The table lists outward shift of the neighbours, maximum shift of a host atom, density of states near the Fermi level and defect formation energy for 9 point defects in crystals that contain silver. All values were calculated with PBE in the unnamed plane-wave code.

```
crystal     crystal structure                                             defect  mean outward shift of neighbours (Å)  max. shift of a host atom (Å)  DOS within 0.4 eV of the Fermi level (states/eV per atom)  defect formation energy (eV)
Mg2ZnAg               Heusler                Zn-on-Mg antisite, cell of 32 atoms                                -0.066                          0.079                                                       0.28                         0.401
CuAg11Sn4                Fmm2         Ag vacancy (site 4 of 5), cell of 31 atoms                                -0.035                          0.065                                                       0.29                         0.329
LiAg                     P3m1         Ag vacancy (site 1 of 2), cell of 35 atoms                                -0.032                          0.052                                                       0.35                         0.928
Cu3AgPt                   R3m                Pt-on-Ag antisite, cell of 35 atoms                                -0.018                          0.047                                                       0.37                        -0.169
Ti6AgAu                 Fm-3m                Ag-on-Ti antisite, cell of 32 atoms                                -0.003                          0.010                                                       1.56                         0.233
Li4CuAgBi2                R3m                Li-on-Ag antisite, cell of 32 atoms                                 0.013                          0.125                                                       0.09                        -0.675
AlAg                     R-3m                Ag-on-Al antisite, cell of 32 atoms                                 0.030                          0.078                                                       0.33                         0.005
In2Ag                  I4/mcm                In-on-Ag antisite, cell of 24 atoms                                 0.076                          0.093                                                       0.41                         0.511
Ag6SnSb                  Pmm2  Sb-on-Ag antisite (site 3 of 4), cell of 32 atoms                                 0.080                          0.221                                                       0.28                         0.926
```

The Ag-on-Ti antisite in Ti6AgAu has the highest density of states near the Fermi level, at 1.56 states/eV per atom. The Li-on-Ag antisite in Li4CuAgBi2 has the lowest, at 0.09 states/eV per atom. Crystals with a higher density of states near the Fermi level mostly have a smaller maximum shift of a host atom. Compare the In-on-Ag antisite in In2Ag with the Ag vacancy in CuAg11Sn4. The In-on-Ag antisite in In2Ag has the higher density of states near the Fermi level: 0.41 states/eV per atom against 0.29 states/eV per atom. Its maximum shift of a host atom is larger, though: 0.093 Å against 0.065 Å.

All defects here are neutral. The energies refer to exchanging atoms with the pure elements.